**Table of crystals of space group I4/mmm that contain boron with volume per atom, density of states near the Fermi level and lattice parameter c**

For 11 crystals of space group I4/mmm that contain boron I ran PBE calculations in GPAW. The table gives the resulting volume per atom, density of states near the Fermi level and lattice parameter c.

```
crystal	volume per atom (Å³)	DOS within 0.2 eV of the Fermi level (states/eV per atom)	c (Å)
MgFe2B2	10.085	0.43	8.7261
LuFe2B2	11.117	0.50	9.2559
LaNi2B2C	11.779	0.39	9.8564
LaRh2B2C	13.150	0.38	10.3671
LuNi2B2C	10.602	0.50	10.5735
Sc2BC2	11.835	0.38	10.6720
LaPt2B2C	13.659	0.38	10.7714
YPd2B2C	12.807	0.47	10.7899
YAg2B2C	13.845	0.26	11.6102
Li2YB2C	12.879	0.33	12.1610
Sc2Ge2B	18.992	0.58	12.7545
```

Sc2Ge2B has the largest lattice parameter c in the table, 12.7545 Å. MgFe2B2 has the smallest, 8.7261 Å. Crystals with a larger volume per atom mostly have a larger lattice parameter c too. LaNi2B2C and LuNi2B2C go against this. LaNi2B2C has the larger volume per atom (11.779 Å³ against 10.602 Å³), yet its lattice parameter c is smaller: 9.8564 Å against 10.5735 Å. The tendency fails likewise for LaRh2B2C and Sc2BC2. Of the two, LaRh2B2C has the larger volume per atom (13.150 Å³ versus 11.835 Å³), but its lattice parameter c is smaller, at 10.3671 Å versus 10.6720 Å. Averaged over the 3 crystals that contain yttrium, the lattice parameter c is 11.5204 Å. For the others it is 10.3721 Å.